Calculated minimum direct gaps of crystals of space group P3m1

The table lists the minimum direct gaps of 12 crystals of space group P3m1, as calculated with HSE06@PBE in GPAW 26.7.0. The crystal structures had been relaxed beforehand with r2SCAN. The mean atomic mass is derived from the chemical formula rather than from the calculations.

\begin{tabular}{lrr}
\hline
crystal & minimum direct gap (eV) & mean atomic mass (u) \\
\hline
ZnCd2HgS4 & 1.579 & 77.4 \\
In2BN3 & 1.166 & 47.1 \\
Al2InBN4 & 2.426 & 29.5 \\
Cd5HgSe3S3 & 1.183 & 91.3 \\
AlGaInAs3 & 0.899 & 72.7 \\
AlInAsP & 1.940 & 61.9 \\
AlGa2AsP2 & 2.181 & 50.5 \\
ZnCd7Se8 & 1.392 & 92.8 \\
Mg2Zn2SeS3 & 2.904 & 44.3 \\
Al2Ga4As3P3 & 1.602 & 54.2 \\
ZnCdSeS & 1.671 & 72.2 \\
Ge2SnTe2Se & 0.825 & 99.7 \\
\hline
\end{tabular}

Crystals with a higher mean atomic mass mostly have a smaller minimum direct gap. Not all crystals follow this pattern. For ZnCdSeS, the mean atomic mass is 72.2 u and thus higher than the 47.1 u of In2BN3, while the minimum direct gap of ZnCdSeS (1.671 eV) is larger than that of In2BN3 (1.166 eV). Against the tendency as well, a minimum direct gap of 1.392 eV is computed for ZnCd7Se8, which is larger than the 0.899 eV of AlGaInAs3, although the mean atomic mass of ZnCd7Se8 (92.8 u) is higher than that of AlGaInAs3 (72.7 u). Mg2Zn2SeS3 shows the largest minimum direct gap of the table and Ge2SnTe2Se the smallest.